Calculations with revPBE, carried out in VASP, give the lattice parameter a and density of the 14 crystals with the diamond structure listed below.

```
crystal,a (Å),density (g/cm³)
W,5.86,12
Hf,6.61,8
Ru,5.48,8
Rh,5.55,8
Bi,7.35,7
Mo,5.72,7
Nb,5.95,6
Ni,5.14,6
Sn,6.71,5
Ge,5.80,5
Te,7.25,4
V,5.37,4
B,4.07,2
Al,6.08,2
```

Within this set, the density and the lattice parameter a do not follow each other in any clear way.